## Calculated effective hole mass, minimum direct gap and effective electron mass for crystals of two elements

I calculated the effective hole mass, minimum direct gap and effective electron mass of 9 crystals of two elements with LDA. The program used was ABINIT. The results are collected in the table. A relaxation with PBEsol was done first. The calculations here use the resulting structures. Unlike the other values, the mean atomic mass is not a result of the calculations. It is taken from the formula.

```
crystal    structure  hole mass (mₑ)  minimum direct gap (eV)  electron mass (mₑ)  mean atomic mass (u)
CuI      zinc blende             0.3                    1.071               0.134                 95.22
BaS3         P-42_1m             0.7                    1.260               0.518                 58.38
Cs3Sb          Fm-3m             0.6                    1.038               0.147                130.12
Li3P        P6_3/mmc             0.7                    2.026               0.286                 12.95
BaSe3        P-42_1m             0.7                    0.949               0.341                 93.56
GaP      zinc blende             0.2                    1.673               0.313                 50.35
BN       zinc blende             0.5                    8.788               0.386                 12.41
SnC           P6_3mc             0.2                    0.935               0.094                 65.36
CaF2        fluorite             1.9                    7.325               0.548                 26.02
```

Among these crystals, the minimum direct gap is largest for BN, with 8.788 eV. It is smallest for SnC, with 0.935 eV. Most crystals with a larger minimum direct gap show a lower mean atomic mass. This does not have to hold for every pair. The trend does not hold for CuI and SnC. CuI has a minimum direct gap of 1.071 eV, while SnC has 0.935 eV. However, CuI has a mean atomic mass of 95.22 u, which is higher than the 65.36 u of SnC.